Listed below are 12 lead-doped crystals together with their density of states near the Fermi level and substitution energy. Each value is the result of an r2SCAN calculation performed in VASP 6.6.1.

```
crystal    crystal structure                      defect  DOS within 0.4 eV of the Fermi level (states/eV per atom)  substitution energy (eV)
ZrHfN2                 P-6m2  Pb-doped, cell of 36 atoms                                                      0.246                       6.9
Ti4O5                   I4/m  Pb-doped, cell of 36 atoms                                                      0.447                       6.3
VO2                 P4_2/mnm  Pb-doped, cell of 24 atoms                                                      0.351                       5.6
Ta2Si                 I4/mcm  Pb-doped, cell of 24 atoms                                                      0.533                       3.9
InNi3Sn2              P6/mmm  Pb-doped, cell of 36 atoms                                                      0.430                       0.8
CoSn2                 I4/mcm  Pb-doped, cell of 24 atoms                                                      0.506                       0.5
GeSn                    P3m1  Pb-doped, cell of 24 atoms                                                      0.130                       0.5
Sc3InN                 Pm-3m  Pb-doped, cell of 35 atoms                                                      0.479                       0.3
Cu5Au3Sn8               P2/m  Pb-doped, cell of 32 atoms                                                      0.333                       0.2
CuAsS                   Pnma  Pb-doped, cell of 48 atoms                                                      0.153                       0.1
Th2Sn3Bi3               R-3m  Pb-doped, cell of 32 atoms                                                      0.561                       0.0
In4Te3                  R-3m  Pb-doped, cell of 28 atoms                                                      0.390                      −0.2
```

No crystal in the table exceeds the density of states near the Fermi level of Pb-doped Th2Sn3Bi3, which is 0.561 states/eV per atom, and none falls below that of Pb-doped GeSn, which is 0.130 states/eV per atom. In this table, the density of states near the Fermi level shows no clear dependence on the substitution energy. The defects are neutral, and each energy is referenced to the pure elements as the source or sink of the exchanged atoms.